Collected here are the band gap, electron affinity and ionisation energy of 14 films that contain aluminium. None of the values is taken from experiment, since each was obtained in a WC calculation with SIESTA 5.4.2. The crystal structures were taken from an earlier relaxation with PBEsol.

```
crystal           crystal structure    film  band gap (eV)  electron affinity (eV)  ionisation energy (eV)
ScAlN2(11-20)                  P3m1   5.0 Å          1.836                     2.3                     4.1
Al2O3(100)                     C2/m  17.2 Å          4.237                     2.7                     7.0
AlCuO2(11-20)              P6_3/mmc   7.1 Å          1.613                     3.3                     4.9
Al5As3P2(100)                 I-4m2   4.0 Å          1.962                     3.6                     5.6
AlGa2Sb2As(010)                Imm2   4.2 Å          1.159                     3.7                     4.8
Al2SbP(11-20)                  P3m1   4.1 Å          1.666                     3.7                     5.4
AlAs(11-20)                wurtzite  16.0 Å          1.522                     3.8                     5.3
Al2TeC(11-20)                   R3m   7.3 Å          0.754                     3.8                     4.5
Ga3AlAs4(11-20)                P3m1   8.0 Å          1.453                     3.8                     5.2
AlB2N3(100)                   I-4m2   6.8 Å          1.419                     4.0                     5.4
AlIn2As3(010)                  Imm2  18.9 Å          0.846                     4.1                     4.9
AlGa4AsP4(11-20)                R3m   7.8 Å          1.127                     4.2                     5.3
Al3Ga2InAs6(010)                 Cm   6.1 Å          0.276                     4.9                     5.2
Al2Ga2GeO8(001)                C2/m   7.6 Å          1.207                     5.5                     6.8
```

Within the table, Al2O3(100) has the largest band gap, at 4.237 eV, while Al3Ga2InAs6(010) has the smallest, at 0.276 eV. On the whole, the electron affinity is smaller where the band gap is larger, even if not every pair of crystals follows this pattern.

One pair that departs from this trend is Al2Ga2GeO8(001) and Al2TeC(11-20). Although the band gap of Al2Ga2GeO8(001) is larger (1.207 eV compared with 0.754 eV), its electron affinity of 5.5 eV is larger than the 3.8 eV found for Al2TeC(11-20). For the 3 crystals that contain oxygen, the mean band gap is 2.352 eV, and for all other crystals in the table it is 1.275 eV.